We ran MACE-MPA-0 calculations in MACE for 8 point defects in crystals that contain titanium. The table shows the resulting maximum shift of a host atom, defect formation energy and outward shift of the neighbours.

| crystal | crystal structure | defect | max. shift of a host atom (Å) | defect formation energy (eV) | mean outward shift of neighbours (Å) |
|---|---|---|---|---|---|
| Ba2ZrTiO6 | P4mm | O vacancy (next to 1 Ti), cell of 29 atoms | 0.450 | 5.0 | 0.5 |
| BaSr2Ti3O9 | P4/mmm | O vacancy (site 1 of 4), cell of 29 atoms | 0.253 | 5.0 | 0.1 |
| ZrTiNbN3 | Imm2 | Ti vacancy, cell of 29 atoms | 0.148 | 2.6 | 0.1 |
| Ba2SrTi3O9 | Pmm2 | O vacancy (site 1 of 6), cell of 29 atoms | 0.263 | 5.1 | 0.1 |
| Ti5CN4 | R-3m | N vacancy (site 2 of 2), cell of 39 atoms | 0.066 | 2.7 | 0.1 |
| Zr2HfTiSi8 | Cm | Si vacancy (site 7 of 8), cell of 35 atoms | 0.107 | 1.9 | 0.0 |
| TiAlWC | R3m | C vacancy, cell of 27 atoms | 0.079 | 2.1 | 0.0 |
| Ti2Ga2PtRh | P-6m2 | Ti vacancy, cell of 35 atoms | 0.343 | 2.1 | 0.0 |

On the whole, the defect formation energy is higher in crystals whose outward shift of the neighbours is larger. Compare the O vacancy in Ba2ZrTiO6 (outward shift of the neighbours 0.5 Å, defect formation energy 5.0 eV) with the O vacancy in Ba2SrTi3O9 (outward shift of the neighbours 0.1 Å, defect formation energy 5.1 eV). Here the crystal with the larger outward shift of the neighbours has the lower defect formation energy.

Of all entries, the O vacancy in Ba2SrTi3O9 has the highest defect formation energy, 5.1 eV. The Si vacancy in Zr2HfTiSi8 has the lowest one, 1.9 eV. The 3 crystals that contain oxygen have a mean defect formation energy of 5.0 eV. The others average 2.3 eV.

We treat the defects as neutral. Defect energies refer to exchange of atoms with the pure elements.